### Mean nearest-neighbour distance and density across crystals of space group P-6m2 that contain silver

What this table holds is the mean nearest-neighbour distance and density of 8 crystals of space group P-6m2 that contain silver. None of it is measured: every value comes from LDA calculations run in CP2K. With LDA, volumes usually come out slightly smaller than measured, which makes the densities slightly too high.

```
crystal   mean nearest-neighbour distance (Å)  density (g/cm³)
Al5CuAg4                               2.6760             6.85
InAgSb2                                2.8941             7.64
AgSn4                                  3.1122             8.12
InAgSn2                                2.8587             7.73
Al4Ag                                  2.7793             4.52
AlAg                                   2.7542             7.01
Ga4Ag                                  2.8035             7.56
InAgBi2                                2.9373             9.77
```

There is a tendency here: where the mean nearest-neighbour distance is larger, the density is usually higher too. Compare InAgSb2 with InAgSn2. The mean nearest-neighbour distance is larger for InAgSb2 (2.8941 Å against 2.8587 Å), but the density of InAgSb2 is lower (7.64 g/cm³ against 7.73 g/cm³). AgSn4 comes out with the largest mean nearest-neighbour distance in the table, 3.1122 Å, while Al5CuAg4 has the smallest, 2.6760 Å.